### Table of substitution energy and density of states near the Fermi level for cadmium-doped crystals

Each row of the table corresponds to one of 11 cadmium-doped crystals and gives its substitution energy and density of states near the Fermi level. The values were calculated with PBEsol using VASP.

| crystal | crystal structure | defect | substitution energy (eV) | DOS within 0.4 eV of the Fermi level (states/eV per atom) |
|---|---|---|---|---|
| Pd2Si | I4/mmm | Cd-doped, +1.5% biaxial strain in the (001) plane, cell of 24 atoms | 2.07 | 0.475 |
| In2AsN | R3m | Cd-doped, cell of 28 atoms | 0.28 | 0.178 |
| MnS | rock salt | Cd-doped, cell of 32 atoms | 0.52 | 0.593 |
| InPt5P | P4/mmm | Cd-doped, cell of 28 atoms | 0.58 | 0.255 |
| Ni | fcc | Cd-doped, cell of 27 atoms | 0.97 | 1.506 |
| Al3CoCuIr | P4mm | Cd-doped, cell of 24 atoms | 1.55 | 0.306 |
| Mg2Sc | P6_3/mmc | Cd-doped, cell of 24 atoms | −0.35 | 1.049 |
| TiAl6Mo | C2/m | Cd-doped, cell of 24 atoms | 0.89 | 0.324 |
| Mg2Al5 | I4/mmm | Cd-doped, cell of 35 atoms | 0.16 | 0.376 |
| Au2PbP2 | Cmcm | Cd-doped, cell of 30 atoms | 0.53 | 0.313 |
| AlCoAg | P3m1 | Cd-doped, cell of 27 atoms | −0.08 | 0.765 |

No clear trend connects the density of states near the Fermi level with the substitution energy here. Among the crystals listed, the highest density of states near the Fermi level belongs to Cd-doped Ni (1.506 states/eV per atom) and the lowest density of states near the Fermi level to Cd-doped In2AsN (0.178 states/eV per atom). All defects are neutral, and their energies refer to atoms exchanged with the pure elements.